## Data on maximum gap near the Fermi level, outward shift of the neighbours and maximum shift of a host atom for selenium vacancies

The table below holds the maximum gap near the Fermi level, outward shift of the neighbours and maximum shift of a host atom of 12 selenium vacancies, obtained from GFN1-xTB calculations performed in tblite.

| crystal | crystal structure | defect | max. gap near the Fermi level (eV) | mean outward shift of neighbours (Å) | max. shift of a host atom (Å) |
|---|---|---|---|---|---|
| TiSeS | – | Se vacancy, sheet, cell of 35 atoms | 0.467 | 0.373 | 0.4 |
| W2SeS3 | P3m1 | Se vacancy, cell of 23 atoms | 0.316 | −0.072 | 0.1 |
| WSeS | P-3m1 | Se vacancy, cell of 23 atoms | 0.244 | −0.073 | 0.1 |
| WMoSe3S | P3m1 | Se vacancy (site 3 of 3), cell of 23 atoms | 0.238 | −0.074 | 0.1 |
| W2Se3S | P3m1 | Se vacancy (site 3 of 3), cell of 23 atoms | 0.297 | −0.076 | 0.1 |
| ZrSeS | Imma | Se vacancy, cell of 23 atoms | 0.263 | −0.089 | 0.1 |
| W2MoSe2S4 | Cm | Se vacancy (next to 1 Mo and 2 W), cell of 26 atoms | 0.933 | −0.093 | 0.2 |
| W4Se3S5 | P3m1 | Se vacancy (site 2 of 3), cell of 35 atoms | 0.506 | −0.116 | 0.2 |
| WMoSeS3 | P3m1 | Se vacancy (next to 3 W), cell of 35 atoms | 0.515 | −0.135 | 0.2 |
| W3MoSe6S2 | P3m1 | Se vacancy (site 6 of 6), cell of 35 atoms | 0.505 | −0.145 | 0.2 |
| W3MoSe8 | P-6m2 | Se vacancy (site 2 of 4), cell of 35 atoms | 0.521 | −0.155 | 0.2 |
| Mo4TeSe7 | P3m1 | Se vacancy (site 3 of 7), cell of 35 atoms | 0.408 | −0.209 | 0.3 |

A larger maximum gap near the Fermi level mostly goes with a larger maximum shift of a host atom. The trend does not hold for the Se vacancy in W2MoSe2S4 and the Se vacancy in TiSeS. Although the maximum gap near the Fermi level of the Se vacancy in W2MoSe2S4 is larger (0.933 eV versus 0.467 eV), its maximum shift of a host atom, 0.2 Å, is smaller than that of the Se vacancy in TiSeS, 0.4 Å.